**Table of lattice parameter b, minimum optical phonon frequency and maximum zone-centre phonon frequency without LO shift for crystals of space group Pm**

The lattice parameter b, minimum optical phonon frequency and maximum zone-centre phonon frequency without LO shift of 9 crystals of space group Pm are tabulated below. I obtained them from calculations with Stillinger-Weber, carried out in LAMMPS 22 Jul 2025.

| crystal | b (Å) | min. optical phonon at Γ (cm⁻¹) | max. phonon at Γ, no LO shift (cm⁻¹) |
|---|---|---|---|
| CdHg3Te2Se2 | 4.417 | 41.7 | 230 |
| Hg4TeSe2S | 4.312 | 43.2 | 325 |
| Zn3HgSe4 | 4.076 | 57.9 | 328 |
| Cd6TeSe3S2 | 4.262 | 59.3 | 360 |
| Zn5HgS6 | 3.891 | 60.3 | 466 |
| Zn2Hg2TeSeS2 | 4.146 | 60.5 | 404 |
| ZnCd2HgSe4 | 4.217 | 62.0 | 304 |
| Zn3HgS4 | 3.922 | 73.0 | 463 |
| Zn2Cd2SeS3 | 4.021 | 89.2 | 434 |

Lattice parameter b and maximum zone-centre phonon frequency without LO shift broadly move in opposite directions. Most crystals with a larger lattice parameter b have a lower maximum zone-centre phonon frequency without LO shift. Not every crystal fits. Compared with ZnCd2HgSe4, Hg4TeSe2S has a larger lattice parameter b (4.312 Å versus 4.217 Å) but a higher maximum zone-centre phonon frequency without LO shift (325 cm⁻¹ versus 304 cm⁻¹). Of all entries, CdHg3Te2Se2 shows the largest lattice parameter b (4.417 Å), while Zn5HgS6 shows the smallest lattice parameter b (3.891 Å).